## Calculated work function and mean nearest-neighbour distance across films with (001) faces

For 13 films with (001) faces, the table reports work function and mean nearest-neighbour distance. All entries come from PBEsol calculations run in GPAW.

\begin{tabular}{lrrrr}
\hline
crystal & crystal structure & film & work function (eV) & mean nearest-neighbour distance (Å) \\
\hline
NbCrC2(001) & – & 9 Å, Cr at the surface & 4.73 & 2.043 \\
MnGe(001) & P2\_13 & 7.0 Å & 4.42 & 2.412 \\
Pt4Si2GePb(001) & – & 7 Å, Pb at the surface & 4.41 & 2.442 \\
CoNi2CuPt(001) & – & 12 Å, Pt at the surface & 5.49 & 2.444 \\
MgZnAlCu(001) & – & 7 Å, Zn at the surface & 4.09 & 2.500 \\
HfMo2Si6(001) & C222 & 6.5 Å & 4.25 & 2.528 \\
CoPt(001) & Pmma & 4.6 Å & 5.45 & 2.553 \\
Al2Ru(001) & Fddd & 6.6 Å & 4.54 & 2.572 \\
Ta2NbGe6(001) & C222 & 6.7 Å & 4.38 & 2.644 \\
Sr5Ga2Si8(001) & – & 8 Å, Ga at the surface & 3.17 & 2.663 \\
Ta(001) & bcc & 6.6 Å & 3.95 & 2.769 \\
Ge3Sn4(001) & C2/m & 6.1 Å & 4.07 & 2.794 \\
In(001) & Cmce & 7.6 Å & 4.00 & 3.047 \\
\hline
\end{tabular}

In general, a larger work function goes with a smaller mean nearest-neighbour distance in this table. Consider CoPt(001) and Pt4Si2GePb(001). Although the work function of CoPt(001) is larger (5.45 eV against 4.41 eV), its mean nearest-neighbour distance is larger: 2.553 Å against 2.442 Å.